Values of formation energy, density of states near the Fermi level, density and mean nearest-neighbour distance in a set of crystals that contain molybdenum

The table lists the formation energy, density of states near the Fermi level, density and mean nearest-neighbour distance of 9 crystals that contain molybdenum, calculated with PBEsol in VASP. Calculations of this kind do not show whether all of these crystals can be made. Some of them exist only on paper.

```
crystal     structure  formation energy (eV/atom)  DOS within 0.2 eV of the Fermi level (states/eV per atom)  density (g/cm³)  mean nearest-neighbour distance (Å)
BaSrMo2O6      P4/mmm                       -2.53                                                        0.4             6.72                               2.1488
MoO2           rutile                       -1.84                                                        0.5             6.29                               1.9924
MoSnO4           Cmmm                       -1.76                                                        0.3             6.51                               2.0268
Ti2MoCN2         P3m1                       -1.21                                                        0.5             6.65                               2.1016
MoPbSO2        P4/mmm                       -1.18                                                        0.5             7.96                               2.2354
TiMoB3           Cmcm                       -0.67                                                        0.4             6.36                               1.9963
Ti3Al4Mo3        Amm2                       -0.23                                                        0.4             5.78                               2.5364
TiCo3Ru3Mo      P-4m2                       -0.13                                                        1.0            10.39                               2.5768
TiTaMo           Imma                       -0.06                                                        0.8            10.92                               2.7125
```

TiTaMo has the highest density (10.92 g/cm³) and Ti3Al4Mo3 the lowest density (5.78 g/cm³). Crystals with a larger mean nearest-neighbour distance tend to have a higher density as well. Compared with MoSnO4, Ti3Al4Mo3 has a larger mean nearest-neighbour distance (2.5364 Å versus 2.0268 Å) and yet a lower density (5.78 g/cm³ versus 6.51 g/cm³).